For 11 crystals that contain oxygen, the densities of states near the Fermi level were calculated with PBE using FLEUR, and the results are given in the table. The crystal structures had previously been relaxed with PBEsol. Unlike the other quantities, the mean atomic mass was not calculated but derived from the formula.

| crystal | structure | DOS within 0.2 eV of the Fermi level (states/eV per atom) | mean atomic mass (u) |
|---|---|---|---|
| Li2FeO2 | P-3m1 | 0.33 | 20.3 |
| TiNbO4 | Cmmm | 0.57 | 34.1 |
| NbO2 | P4_2/mnm | 0.50 | 41.6 |
| NbWO4 | Cmmm | 0.48 | 56.8 |
| Ti2SnO | Cmmm | 0.39 | 57.6 |
| RuWO4 | Cmmm | 0.43 | 58.2 |
| ReO3 | ReO3 type | 0.22 | 58.6 |
| Sr2WO4 | I4/mmm | 0.32 | 60.4 |
| Eu2O3 | P-3m1 | 1.53 | 70.4 |
| LaCoAsO | P4/nmm | 0.32 | 72.2 |
| TlCuO2 | R-3m | 0.56 | 75.0 |

When the crystals are compared by mean atomic mass, no consistent pattern in the density of states near the Fermi level emerges. Values of the density of states near the Fermi level range from 0.22 states/eV per atom for ReO3 to 1.53 states/eV per atom for Eu2O3.